### On the defect formation energy and maximum gap near the Fermi level of silicon vacancies in crystals that contain germanium

We calculated the defect formation energy and maximum gap near the Fermi level of 10 silicon vacancies in crystals that contain germanium with r2SCAN, using GPAW 26.7.0, and the results are given below.

| crystal | crystal structure | defect | defect formation energy (eV) | max. gap near the Fermi level (eV) |
|---|---|---|---|---|
| SiGeO4 | P-42_1m | Si vacancy, cell of 23 atoms | 15.1 | 3.52 |
| Zn2Si2GeO8 | C2/m | Si vacancy, cell of 25 atoms | 12.5 | 2.54 |
| Si5GeN8 | Cc | Si vacancy (site 4 of 5), cell of 27 atoms | 11.6 | 2.83 |
| Si3Ge3N8 | Pm | Si vacancy (site 1 of 3), cell of 27 atoms | 10.8 | 2.32 |
| Ge2SiN4 | I-42d | Si vacancy, cell of 27 atoms | 10.5 | 1.47 |
| HfSi2Ge2SnN8 | P1 | Si vacancy (site 2 of 2), cell of 27 atoms | 9.1 | 0.64 |
| Si7Ge3 | C2 | Si vacancy (site 3 of 4), cell of 29 atoms | 3.7 | 0.32 |
| Si13Ge3 | R3m | Si vacancy (site 3 of 5), cell of 31 atoms | 3.2 | 0.46 |
| Si6GeC5 | P31m | Si vacancy (site 1 of 3), cell of 35 atoms | 2.9 | 0.94 |
| SiGe | wurtzite | Si vacancy, cell of 35 atoms | 2.9 | 0.20 |

The maximum gap near the Fermi level ranged from 0.20 eV for the Si vacancy in SiGe to 3.52 eV for the Si vacancy in SiGeO4. Where the defect formation energy was higher, the maximum gap near the Fermi level was usually larger too. One exception was the Si vacancy in Si7Ge3: its defect formation energy was higher than that of the Si vacancy in Si6GeC5 (3.7 eV against 2.9 eV), yet its maximum gap near the Fermi level was smaller (0.32 eV against 0.94 eV). Energies were computed for neutral defects, with the pure elements as the reference for exchanged atoms.